**Calculated mean nearest-neighbour distance and density for crystals of space group Amm2**

Here we list mean nearest-neighbour distance and density for 13 crystals of space group Amm2. The calculations used PET-OMAD-S and were run in UPET. The mean atomic mass is given by the formula of each crystal. It is not a result of the calculations.

| crystal | mean nearest-neighbour distance (Å) | density (g/cm³) | mean atomic mass (u) |
|---|---|---|---|
| KNaY4Cu2S8 | 2.5434 | 3.880 | 50 |
| HfTi2NbSi8 | 2.5067 | 5.622 | 49 |
| AlIn3As4 | 2.5487 | 5.191 | 84 |
| Al2Ga2As3P | 2.4107 | 4.207 | 56 |
| Ta2Co3Mo3 | 2.5306 | 12.224 | 103 |
| CsPbBr3 | 3.1034 | 4.920 | 116 |
| Li4PC2N3 | 1.6041 | 1.443 | 12 |
| CoMoSi | 2.3947 | 8.434 | 61 |
| Zr2NiPt | 2.6980 | 10.321 | 109 |
| Al3B3SbN5 | 1.6560 | 3.245 | 25 |
| Ca2AgGe | 2.9047 | 4.354 | 65 |
| B4Sb3As | 2.1692 | 5.993 | 60 |
| Mg5Al3 | 2.9763 | 2.135 | 25 |

The highest density belongs to Ta2Co3Mo3 (12.224 g/cm³). The lowest density belongs to Li4PC2N3 (1.443 g/cm³). Sorting by density roughly sorts by mean atomic mass too. Crystals with a higher density mostly have a higher mean atomic mass. The trend does not hold for CoMoSi and CsPbBr3. Density: 8.434 g/cm³ for CoMoSi, 4.920 g/cm³ for CsPbBr3. Mean atomic mass: 61 u for CoMoSi, 116 u for CsPbBr3. So CoMoSi has the higher density, but its mean atomic mass is lower. Density is mean atomic mass divided by volume per atom. CsPbBr3 has the heavier atoms. But its volume per atom is 39.1 Å³, while that of CoMoSi is 12.0 Å³. The extra room makes CsPbBr3 the less dense crystal.

Whether a crystal can be made is not shown by these calculations. Some entries are known only in theory.